Calculated band gaps for 6 crystals that contain nitrogen. Method r2SCAN, program VASP. Geometry from a prior relaxation with LDA. Mean atomic mass is not a calculated result. It follows from the formula.

```
crystal,structure,band gap (eV),mean atomic mass (u)
Be2SiSnN4,Ama2,2.90,27.6
Sc2InN3,P3m1,2.22,41.1
ScAlN2,R-3m,1.14,25.0
VW2N3,R32,0.00,76.8
Nb2VN3,P-6m2,0.00,46.5
Bi3N5,Imm2,0.00,87.1
```

In most rows a higher mean atomic mass goes with a smaller band gap. Exception: Be2SiSnN4 has the higher mean atomic mass (27.6 u vs 25.0 u for ScAlN2), but its band gap is larger (2.90 eV vs 1.14 eV).